Using PBEsol in the unnamed code, the distance to the site's neighbours, substitution energy, density of states near the Fermi level and change in volume per atom were calculated for 13 gold-doped crystals, and these values make up the table below.

```
crystal   crystal structure                      defect  mean distance to neighbours (Å)  substitution energy (eV)  DOS within 0.4 eV of the Fermi level (states/eV per atom)  change in volume (%)
Co3NiSi8               Cmmm  Au-doped, cell of 24 atoms                             2.49                     2.361                                                        0.2                   4.2
CoSi2              fluorite  Au-doped, cell of 24 atoms                             2.50                     1.955                                                        0.3                   3.8
Co                      hcp  Au-doped, cell of 36 atoms                             2.53                     0.903                                                        0.9                   2.0
MoN                P6_3/mmc  Au-doped, cell of 32 atoms                             2.35                     5.625                                                        0.4                   1.9
AlRu              CsCl type  Au-doped, cell of 32 atoms                             2.61                     2.606                                                        0.8                   1.1
PdPtSi2              Pmc2_1  Au-doped, cell of 32 atoms                             2.70                     1.732                                                        0.3                   0.8
PtSi                   Pnma  Au-doped, cell of 32 atoms                             2.70                     1.824                                                        0.3                   0.8
Ti2Pd                I4/mmm  Au-doped, cell of 27 atoms                             2.74                     0.403                                                        0.8                   0.7
AgPd2Sn              P4/mmm  Au-doped, cell of 32 atoms                             2.84                     0.636                                                        0.5                   0.6
Y3Pd4                   R-3  Au-doped, cell of 28 atoms                             2.95                     0.161                                                        0.5                   0.6
V3Pd                  Pm-3n  Au-doped, cell of 32 atoms                             2.68                     0.311                                                        1.3                   0.5
TaPd3                I4/mmm  Au-doped, cell of 36 atoms                             2.79                     0.469                                                        0.4                   0.4
Th8Cd3Cu               P422  Au-doped, cell of 24 atoms                             2.82                    −1.081                                                        1.2                  −0.9
```

There is a tendency in the table for a larger distance to the site's neighbours to go together with a smaller change in volume per atom, even if not every crystal fits it. When Au-doped Ti2Pd and Au-doped V3Pd are compared, the tendency is reversed: Au-doped Ti2Pd has the larger distance to the site's neighbours, 2.74 Å against 2.68 Å, yet its change in volume per atom is larger, 0.7 % against 0.5 %. Among the 6 crystals that contain palladium, the distance to the site's neighbours averages 2.78 Å, whereas the other crystals average 2.57 Å. Here the defects are neutral, with energies calculated for the exchange of atoms with the pure elements.